## A table of defect formation energy, outward shift of the neighbours and maximum shift of a host atom for point defects in crystals that contain silicon

The table lists the calculated defect formation energy, outward shift of the neighbours and maximum shift of a host atom of 10 point defects in crystals that contain silicon, obtained at the SevenNet-l3i5 level with SevenNet 0.13.0.

```
crystal  crystal structure                                                                               defect  defect formation energy (eV)  mean outward shift of neighbours (Å)  max. shift of a host atom (Å)
Ti2SiGe               P2/m                                                         Ti vacancy, cell of 23 atoms                          0.91                                  -0.1                           0.23
SiGe                    Cm                                 Si vacancy (next to 2 Ge and 2 Si), cell of 35 atoms                          2.22                                  -0.3                           0.43
SiGe3O8               P2/m                                    Si-on-Ge antisite (site 2 of 2), cell of 48 atoms                         -2.93                                  -0.1                           0.09
SiGe7                  R3m  Ge vacancy (site 1 of 3), +1.6% biaxial strain in the (111) plane, cell of 31 atoms                          1.74                                  -0.3                           0.37
MoSi2               I4/mmm                                                         Si vacancy, cell of 26 atoms                          1.24                                   0.0                           0.18
HfTiSi4               P2/c                                                  Ti-on-Hf antisite, cell of 24 atoms                          0.00                                   0.0                           0.08
SiGeSn                P3m1                          Ge-on-Si antisite (next to 3 Ge and 1 Sn), cell of 24 atoms                         -0.33                                   0.0                           0.06
ZrSi5N8                I-4                                    Zr-on-Si antisite (site 2 of 2), cell of 28 atoms                         -1.76                                   0.3                           0.32
SiGeN2O                 Cm                 O vacancy, −1.5% biaxial strain in the (001) plane, cell of 34 atoms                          4.25                                  -0.3                           0.45
SiO2                    C2                                            O vacancy (site 4 of 5), cell of 23 atoms                          5.75                                  -0.3                           0.28
```

Among these crystals, the O vacancy in SiO2 had the highest defect formation energy, at 5.75 eV, and the Si-on-Ge antisite in SiGe3O8 the lowest, at -2.93 eV. The outward shift of the neighbours and the defect formation energy tended to move in opposite directions in this table. One exception was the Si vacancy in MoSi2 compared with the Si-on-Ge antisite in SiGe3O8. Its outward shift of the neighbours was larger, at 0.0 Å versus -0.1 Å, but its defect formation energy, at 1.24 eV, was higher than the -2.93 eV of the Si-on-Ge antisite in SiGe3O8.

Each defect carried no charge, and its energy was counted relative to the pure elements with which atoms were exchanged.